Here are 11 crystals that contain silicon. The columns show volume per atom and density. These are calculated values. The method is SevenNet-0, and the program is SevenNet. The atomic mass values are not results of the calculations. They follow from the composition in the formula.

```
crystal              volume per atom (Å³)  density (g/cm³)  mean atomic mass (u)
PtRuRe2Si2 (Pmn2_1)                 14.13           14.196                 120.8
WMoSi4 (C2/m)                       13.68            7.936                  65.4
SiGe4SnN8 (P1)                      11.92            5.466                  39.2
Co2NiRu2Si10 (R3m)                  13.77            5.303                  44.0
Si4GeSnC4 (P3m1)                    13.41            4.354                  35.2
Si3Sn2 (Cm)                         25.87            4.130                  64.3
Sc2AlGaSiO8 (Cm)                    10.70            4.091                  26.4
Si2SnO6 (C2/c)                      12.61            3.965                  30.1
Si2GeSn3O12 (P1)                    16.13            3.872                  37.6
MgSiO3 (Imm2)                        8.78            3.799                  20.1
SiC (Pmm2)                          10.78            3.088                  20.0
```

Compare the volume per atom with the mean atomic mass. Crystals with a larger volume per atom mostly have a higher mean atomic mass too. This is a tendency, not a rule. Si2GeSn3O12 and WMoSi4 break this trend. Si2GeSn3O12 has the larger volume per atom of the two, 16.13 Å³ against 13.68 Å³. Yet its mean atomic mass is lower: 37.6 u against 65.4 u. Si4GeSnC4 and SiGe4SnN8 break the tendency too. Si4GeSnC4 has the larger volume per atom, with 13.41 Å³ against 11.92 Å³. Yet its mean atomic mass is lower. It is 35.2 u, against 39.2 u for SiGe4SnN8. 5 of the crystals contain tin. Their mean volume per atom is 15.99 Å³. For the others it is 11.97 Å³. The top value of the volume per atom belongs to Si3Sn2: 25.87 Å³. The bottom value belongs to MgSiO3: 8.78 Å³.